The table lists the outward shift of the neighbours and maximum shift of a host atom of 12 aluminium vacancies in crystals that contain phosphorus, all calculated with SevenNet-0 in SevenNet.

| crystal | crystal structure | defect | mean outward shift of neighbours (Å) | max. shift of a host atom (Å) |
|---|---|---|---|---|
| AlInAsP | Cm | Al vacancy (next to 1 As and 3 P), cell of 35 atoms | −0.19 | 0.4 |
| Al5As4P | R3m | Al vacancy (site 3 of 5), cell of 29 atoms | −0.21 | 0.4 |
| Al2AsP | R3m | Al vacancy (next to 1 As and 3 P), +1.2% biaxial strain in the (0001) plane, cell of 51 atoms | −0.21 | 0.4 |
| Al10Sb5As4P | P1 | Al vacancy (site 4 of 10), cell of 39 atoms | −0.23 | 0.4 |
| Al3AsP2 | P3m1 | Al vacancy (next to 4 P), cell of 23 atoms | −0.24 | 0.3 |
| Al4As3P | Amm2 | Al vacancy (next to 3 As and 1 P), cell of 31 atoms | −0.24 | 0.3 |
| Al3As2P | I-4m2 | Al vacancy (next to 4 As), cell of 29 atoms | −0.28 | 0.3 |
| Al2InAs2P | Imm2 | Al vacancy (next to 2 As and 2 P), cell of 29 atoms | −0.22 | 0.3 |
| Al3GaP4 | Cm | Al vacancy (site 1 of 3), cell of 31 atoms | −0.26 | 0.3 |
| GaAlP2 | I-42d | Al vacancy, cell of 31 atoms | −0.27 | 0.3 |
| AlP | zinc blende | Al vacancy, cell of 53 atoms | −0.27 | 0.3 |
| Al4GaAsP4 | Cm | Al vacancy (site 1 of 4), cell of 29 atoms | −0.26 | 0.3 |

The largest outward shift of the neighbours belongs to the Al vacancy in AlInAsP, at −0.19 Å, and the smallest outward shift of the neighbours to the Al vacancy in Al3As2P, at −0.28 Å. On the whole, the crystals with a larger outward shift of the neighbours are also the ones with a larger maximum shift of a host atom. Take the Al vacancy in Al2InAs2P and the Al vacancy in Al10Sb5As4P: the outward shift of the neighbours is larger for the Al vacancy in Al2InAs2P (−0.22 Å against −0.23 Å), but the maximum shift of a host atom is smaller (0.3 Å against 0.4 Å).